## Computed formation energy, volume per atom and density for crystals that contain copper

For 9 crystals that contain copper, we calculated the formation energy, volume per atom and density with SevenNet-l3i5, using SevenNet, and the results are collected in the table below. Unlike the other columns, the mean atomic mass comes from the formula rather than from the calculations.

| crystal | formation energy (eV/atom) | volume per atom (Å³) | density (g/cm³) | mean atomic mass (u) |
|---|---|---|---|---|
| Cu2Pt (P-3m1) | -0.10 | 13.4 | 13.284 | 107.4 |
| NiCu3 (Cu3Au type) | 0.01 | 11.6 | 8.944 | 62.3 |
| GaCu6Ge (Pmm2) | -0.06 | 12.7 | 8.584 | 65.5 |
| CrFeCu2Sb2 (P4mm) | 0.18 | 16.3 | 8.123 | 79.7 |
| AlCu7 (I4/mmm) | -0.09 | 12.1 | 8.068 | 59.0 |
| BaCuSnO4 (I4mm) | -1.40 | 14.1 | 6.471 | 54.8 |
| CuAgHgI4 (P222) | -0.37 | 37.8 | 5.515 | 125.7 |
| Cu2SiO4 (I-42m) | -1.39 | 11.8 | 4.393 | 31.3 |
| K2CuF4 (C2/m) | -2.28 | 15.7 | 3.289 | 31.1 |

There is a broad tendency for the density to be higher in crystals whose formation energy is higher. The trend does not hold for CrFeCu2Sb2 and Cu2Pt. Although the formation energy of CrFeCu2Sb2, 0.18 eV/atom, is higher than that of Cu2Pt, -0.10 eV/atom, its density is lower, at 8.123 g/cm³ against 13.284 g/cm³. The highest formation energy in the table belongs to CrFeCu2Sb2 (0.18 eV/atom), and the lowest belongs to K2CuF4 (-2.28 eV/atom).